This memo covers 11 crystals of space group P-62m. For each one the table gives product of resistivity and mean free path and lattice parameter a, as calculated with r2SCAN in the unnamed code.

| crystal | resistivity × mean free path (×10⁻¹⁶ Ω m²) | a (Å) |
|---|---|---|
| AlCu5 | 8.2 | 4.43 |
| NiRu2 | 7.0 | 4.58 |
| Rh5Mo | 7.6 | 4.72 |
| Ta2VN3 | 29.2 | 5.10 |
| Ta2WN3 | 12.5 | 5.18 |
| Pt5Mo | 10.1 | 4.81 |
| ScTa5 | 14.7 | 5.19 |
| AlAg5 | 10.9 | 4.98 |
| TaN | 36.1 | 5.20 |
| AlAu5 | 10.3 | 5.03 |
| ScHf5 | 18.4 | 5.57 |

For product of resistivity and mean free path, the range runs from 7.0 ×10⁻¹⁶ Ω m² for NiRu2 up to 36.1 ×10⁻¹⁶ Ω m² for TaN. In most cases a larger product of resistivity and mean free path goes along with a larger lattice parameter a. Compare Ta2VN3 with ScTa5: Ta2VN3 has the larger product of resistivity and mean free path, 29.2 ×10⁻¹⁶ Ω m² against 14.7 ×10⁻¹⁶ Ω m², and still its lattice parameter a is smaller, 5.10 Å against 5.19 Å. For AlCu5 8.2 ×10⁻¹⁶ Ω m², AlAg5 10.9 ×10⁻¹⁶ Ω m², AlAu5 10.3 ×10⁻¹⁶ Ω m², with one element stepping down the periodic table, the product of resistivity and mean free path does not follow a single direction. The 3 crystals that contain nitrogen have a mean product of resistivity and mean free path of 25.9 ×10⁻¹⁶ Ω m², against 10.9 ×10⁻¹⁶ Ω m² for the rest.